**Tabulated surface energy, mean nearest-neighbour distance and density of states near the Fermi level of films that contain tin**

The table below lists the surface energy, mean nearest-neighbour distance and density of states near the Fermi level of 8 films that contain tin, calculated with PBEsol in VASP.

```
crystal          crystal structure   film  surface energy (J/m²)  mean nearest-neighbour distance (Å)  DOS within 0.2 eV of the Fermi level (states/eV per atom)
CuSnO2(100)                 P4/nmm  3.8 Å                  0.412                                 2.00                                                      0.215
CdSnSe2(110)                P4/mmm  5.8 Å                  0.263                                 2.72                                                      0.253
CuAgSn(001)                 I4/mmm  6.3 Å                  0.560                                 2.68                                                      0.279
CaSn(010)                     Cmcm  5.7 Å                  0.460                                 3.10                                                      0.443
HfSn(11-20)                   R-3m  8.0 Å                  1.247                                 2.96                                                      0.521
NiAuPdSn(11-20)               P3m1  8.0 Å                  1.183                                 2.50                                                      0.566
RuSn2(101)                  I4/mcm  8.5 Å                  1.126                                 2.69                                                      0.683
CoSn(10-10)                 P6/mmm  7.5 Å                  1.457                                 2.52                                                      0.962
```

A crystal with a higher density of states near the Fermi level usually also has a higher surface energy, with some exceptions. RuSn2(101) and HfSn(11-20) run against this tendency. RuSn2(101) has the higher density of states near the Fermi level of the two (0.683 states/eV per atom and 0.521 states/eV per atom), while its surface energy is lower (1.126 J/m² and 1.247 J/m²). Among these crystals, CoSn(10-10) has the highest density of states near the Fermi level, at 0.962 states/eV per atom, and CuSnO2(100) the lowest, at 0.215 states/eV per atom.